### Surface energy, work function and mean nearest-neighbour distance for films with (111) faces that contain silver

I calculated the surface energy, work function and mean nearest-neighbour distance of 10 films with (111) faces that contain silver with PBEsol, using VASP, and put the results in the table below.

| crystal | crystal structure | film | surface energy (J/m²) | work function (eV) | mean nearest-neighbour distance (Å) |
|---|---|---|---|---|---|
| NiAg3(111) | Cu3Au type | 11.3 Å | 1.2 | 4.76 | 2.714 |
| AgW3(111) | Cu3Au type | 6.9 Å | 2.8 | 5.28 | 2.728 |
| AgPt3(111) | Cu3Au type | 9.1 Å | 1.5 | 5.43 | 2.750 |
| Ag3Pt(111) | Cu3Au type | 4.6 Å | 1.2 | 5.06 | 2.757 |
| ZnAg3(111) | Cu3Au type | 11.5 Å | 1.0 | 4.58 | 2.817 |
| Al3Ag(111) | Cu3Au type | 9.3 Å | 0.7 | 4.12 | 2.824 |
| TiAg3(111) | Cu3Au type | 7.1 Å | 1.1 | 4.29 | 2.846 |
| Ag(111) | fcc | 11.7 Å | 1.0 | 4.65 | 2.865 |
| MgAg3(111) | Cu3Au type | 7.1 Å | 1.0 | 4.27 | 2.871 |
| InAg3(111) | Cu3Au type | 9.6 Å | 0.8 | 4.55 | 2.901 |

- I see a tendency for a larger work function to come with a higher surface energy, with a few entries that don't follow it.
- I'd point to ZnAg3(111) and TiAg3(111) as one exception. The work function is 4.58 eV for ZnAg3(111) and 4.29 eV for TiAg3(111), while the surface energy is 1.0 J/m² for ZnAg3(111) and 1.1 J/m² for TiAg3(111), so the surface energy of ZnAg3(111) is lower despite its larger work function.
- The work function ranges from 4.12 eV for Al3Ag(111) up to 5.43 eV for AgPt3(111).